Listed here are 6 crystals of the CdI2 type that contain sulfur with their Fermi velocity and lattice parameter a, calculated with LDA in Quantum ESPRESSO 7.5.

| crystal | mean Fermi velocity (×10⁵ m/s) | a (Å) |
|---|---|---|
| TaS2 | 5.81 | 3.2931 |
| NbS2 | 5.09 | 3.2897 |
| IrS2 | 4.90 | 3.4815 |
| WS2 | 4.50 | 3.1540 |
| VS2 | 3.63 | 3.1044 |
| Ti2S | 2.27 | 3.2469 |

In general, a larger lattice parameter a goes with a higher Fermi velocity, with some exceptions. The tendency does not hold for IrS2 and TaS2. Although the lattice parameter a of IrS2 is larger (3.4815 Å against 3.2931 Å), its Fermi velocity is lower (4.90 ×10⁵ m/s against 5.81 ×10⁵ m/s). Down the group, the lattice parameter a rises at each step: VS2 3.1044 Å, NbS2 3.2897 Å, TaS2 3.2931 Å. The lattice parameter a is largest for IrS2 and smallest for VS2.